Results for crystals of space group P2/m that contain cobalt: mean nearest-neighbour distance, density and density of states near the Fermi level

For 8 crystals of space group P2/m that contain cobalt, mean nearest-neighbour distance, density and density of states near the Fermi level were calculated with PBE in GPAW 26.7.0. The table sums up what came out. The mean atomic mass column is worked out from the formula and is not an output of the calculations.

| crystal | mean nearest-neighbour distance (Å) | density (g/cm³) | mean atomic mass (u) | DOS within 0.2 eV of the Fermi level (states/eV per atom) |
|---|---|---|---|---|
| Al2Co | 2.48 | 4.8 | 37.63 | 0.536 |
| CoRu | 2.54 | 10.8 | 80.00 | 1.474 |
| Ti2CoMo | 2.58 | 7.2 | 62.65 | 1.013 |
| MnCo3 | 2.45 | 8.3 | 57.93 | 1.169 |
| CoCu2Ag | 2.62 | 9.2 | 73.47 | 0.849 |
| MnFe2CoNi2 | 2.46 | 8.1 | 57.16 | 0.704 |
| Co4NiPtRu2 | 2.55 | 11.6 | 86.46 | 1.478 |
| Al5Co2Ru3 | 2.53 | 7.2 | 55.60 | 0.651 |

In most cases a higher mean atomic mass goes along with a higher density of states near the Fermi level. CoCu2Ag and MnCo3 are a case where it does not hold. CoCu2Ag has 73.47 u for mean atomic mass and MnCo3 has 57.93 u, yet the density of states near the Fermi level of CoCu2Ag is lower, at 0.849 states/eV per atom against 1.169 states/eV per atom. Close mean atomic mass values do not guarantee close density of states near the Fermi level values. MnCo3 and MnFe2CoNi2 sit at 57.93 u and 57.16 u for mean atomic mass, but at 1.169 states/eV per atom and 0.704 states/eV per atom for density of states near the Fermi level.